**Calculated mean nearest-neighbour distance and electron affinity of films with (010) faces that contain phosphorus**

I calculated the mean nearest-neighbour distance and electron affinity of 6 films with (010) faces that contain phosphorus with PBE, using VASP, and collect the results in the table below.

| crystal | crystal structure | film | mean nearest-neighbour distance (Å) | electron affinity (eV) |
|---|---|---|---|---|
| Al3As2P(010) | Imm2 | 6.0 Å | 2.4154 | 5.05 |
| Ga4As3P(010) | Cm | 6.0 Å | 2.4262 | 4.72 |
| Al5GaAs4P2(010) | Cm | 12.0 Å | 2.4052 | 4.25 |
| AlGa5P6(010) | Cm | 11.7 Å | 2.3611 | 4.23 |
| ZrP2(010) | Pnma | 5.3 Å | 2.3483 | 4.13 |
| Ga3SbAsP(010) | Cm | 4.1 Å | 2.4019 | 3.77 |

I find the largest mean nearest-neighbour distance for Ga4As3P(010) (2.4262 Å) and the smallest mean nearest-neighbour distance for ZrP2(010) (2.3483 Å). The mean nearest-neighbour distance and the electron affinity broadly go together in this table. A larger mean nearest-neighbour distance usually comes with a larger electron affinity. An exception is Ga4As3P(010): its mean nearest-neighbour distance of 2.4262 Å is larger than that of Al3As2P(010) (2.4154 Å), but its electron affinity is smaller, 4.72 eV compared with 5.05 eV.